Table of maximum atomic spin moment and gap between filled and empty levels for gold-doped crystals

The following data cover 8 gold-doped crystals. For each, the table gives the maximum atomic spin moment and gap between filled and empty levels, calculated with PBE in SIESTA. All structures were first relaxed with PBEsol. Only then were the listed properties calculated, with a different method.

```
crystal,crystal structure,defect,max. spin moment of an atom (μB),gap between filled and empty levels (eV)
Al2CdS4,I-4,"Au-doped, cell of 35 atoms",0.27,0.14
MgSe,zinc blende,"Au-doped, cell of 54 atoms",0.28,0.00
Cs2PdF6,Fm-3m,"Au-doped, cell of 36 atoms",0.39,0.50
ScZnInO4,R3m,"Au-doped, cell of 28 atoms",0.40,0.14
Mg2TiGeO6,R3,"Au-doped, cell of 40 atoms",0.46,0.48
MgCdSiSnO6,R3,"Au-doped, cell of 40 atoms",0.48,0.00
Mg2SiGeO6,R3,"Au-doped, cell of 40 atoms",0.49,0.00
Rb2MgF4,I4/mmm,"Au-doped, cell of 35 atoms",0.60,0.60
```

The maximum atomic spin moment does not follow the gap between filled and empty levels in any clear way across the crystals listed.